We look at 10 point defects in crystals that contain oxygen in this table. The columns hold the gap between filled and empty levels and defect formation energy. Every value was calculated with VASP using r2SCAN.

| crystal | crystal structure | defect | gap between filled and empty levels (eV) | defect formation energy (eV) |
|---|---|---|---|---|
| Ti3O | P-31c | B interstitial, cell of 49 atoms | 0.0 | −0.670 |
| GeSn3O8 | Pmmm | H interstitial, cell of 25 atoms | 0.0 | 0.943 |
| WMoO6 | Pc | W interstitial, cell of 33 atoms | 0.0 | −0.181 |
| Zn4GeSnO8 | F-43m | Sn-on-Zn antisite, cell of 28 atoms | 0.0 | 2.784 |
| Si3SnO8 | Cmmm | H interstitial, cell of 25 atoms | 0.0 | 3.681 |
| HfSn3O8 | C222 | Sn vacancy (site 1 of 2), cell of 35 atoms | 0.3 | 12.948 |
| BaTi2PbO6 | Amm2 | O vacancy (site 2 of 4), cell of 29 atoms | 0.4 | 5.363 |
| Li3ClO | Pm-3m | Cl vacancy, cell of 39 atoms | 0.7 | 4.828 |
| ZrHfO4 | I4_1/a | Zr interstitial, cell of 25 atoms | 1.0 | 3.742 |
| Mg2Zn5O7 | R3m | O vacancy (site 6 of 7), cell of 41 atoms | 1.2 | 4.763 |

Which crystal has the highest defect formation energy? It is the Sn vacancy in HfSn3O8, at 12.948 eV. The lowest belongs to the B interstitial in Ti3O, at −0.670 eV. A rough rule holds in this set. A higher defect formation energy tends to come with a larger gap between filled and empty levels. Treat it as a tendency only. Here is a case that breaks the rule. The Sn vacancy in HfSn3O8 has a defect formation energy of 12.948 eV, the Zr interstitial in ZrHfO4 one of 3.742 eV. So the defect formation energy is higher for the Sn vacancy in HfSn3O8. Its gap between filled and empty levels is 0.3 eV, though, and that is smaller than 1.0 eV for the Zr interstitial in ZrHfO4. We see the same kind of exception for the O vacancy in BaTi2PbO6 and the O vacancy in Mg2Zn5O7. The defect formation energy is higher for the O vacancy in BaTi2PbO6 (5.363 eV) than for the O vacancy in Mg2Zn5O7 (4.763 eV). The gap between filled and empty levels does not follow. It is smaller for the O vacancy in BaTi2PbO6 (0.4 eV) than for the O vacancy in Mg2Zn5O7 (1.2 eV). Take the Cl vacancy in Li3ClO and the O vacancy in Mg2Zn5O7. By defect formation energy they are almost twins, at 4.828 eV and 4.763 eV. By gap between filled and empty levels they differ clearly, at 0.7 eV and 1.2 eV. The defect energies refer to exchange of atoms with the pure elements. The defects themselves are neutral.